**Computed volume per atom, band gap, formation energy and density for a set of crystals that contain tellurium**

We report the volume per atom, band gap, formation energy and density of 10 crystals that contain tellurium, calculated at the r2SCAN level with the unnamed plane-wave code.

| crystal | structure | volume per atom (Å³) | band gap (eV) | formation energy (eV/atom) | density (g/cm³) |
|---|---|---|---|---|---|
| AlAgSiTeSe3 | P1 | 26.43 | 2.2 | -0.5450 | 4.73 |
| AlGa2Cd3Sb3Te3 | Cm | 31.90 | 0.6 | -0.3698 | 5.43 |
| Ag4Te3 | R-3m | 24.68 | 0.0 | -0.0179 | 7.83 |
| LaBiTe2O | P4/nmm | 29.61 | 0.8 | -1.7237 | 6.94 |
| Cd4TeS3 | P-43m | 27.65 | 1.1 | -0.7289 | 5.06 |
| Ga2TeS | R-3m | 21.43 | 0.0 | -0.2675 | 5.79 |
| In3Te2S | I4/mmm | 27.88 | 0.0 | -0.4135 | 6.27 |
| HfTe | NiAs type | 23.26 | 0.0 | -0.6571 | 10.93 |
| Cd2TeSe | P3m1 | 31.99 | 0.7 | -0.6439 | 5.60 |
| GaCuTe2 | P4/mmm | 22.67 | 0.0 | -0.0798 | 7.11 |

HfTe shows the highest density of the set (10.93 g/cm³). At the other end lies AlAgSiTeSe3, with 4.73 g/cm³. In broad terms, the density tends to be lower where the band gap is larger. LaBiTe2O and AlGa2Cd3Sb3Te3 run counter to this tendency. The band gap of LaBiTe2O (0.8 eV) exceeds that of AlGa2Cd3Sb3Te3 (0.6 eV), whereas the density of LaBiTe2O (6.94 g/cm³) is higher than that of AlGa2Cd3Sb3Te3 (5.43 g/cm³). The 3 crystals that contain cadmium have a mean density of 5.36 g/cm³, compared with 7.09 g/cm³ for the remainder.